### Band gap, effective electron mass and effective hole mass of crystals that contain indium

Using VASP 6.6.1, the band gap, effective electron mass and effective hole mass of the 6 crystals that contain indium collected in this table were computed with MGGAC. The geometries used here come from an earlier relaxation with r2SCAN. The mean atomic mass is not a calculated result but follows directly from the chemical formula.

```
crystal    structure  band gap (eV)  electron mass (mₑ)  mean atomic mass (u)  hole mass (mₑ)
In3AsP2         Imm2           1.47                 0.1                  80.2             0.2
CuInS2         P-4m2           0.62                 0.1                  60.6             0.4
Y2AlInN4        P3m1           1.73                 0.2                  47.0             0.5
Sc2AlInN4       P3m1           2.34                 0.3                  36.0             0.7
Al4InSb4P        I-4           1.93                 0.3                  74.1             0.3
Al5InP6         P3m1           2.16                 0.4                  36.3             0.5
```

In most cases, a larger effective electron mass goes together with a larger band gap. One deviation concerns Al5InP6 and Sc2AlInN4, where the effective electron mass is larger for Al5InP6 (0.4 mₑ, compared with 0.3 mₑ for Sc2AlInN4) but the band gap of Al5InP6 (2.16 eV) is smaller than that of Sc2AlInN4 (2.34 eV).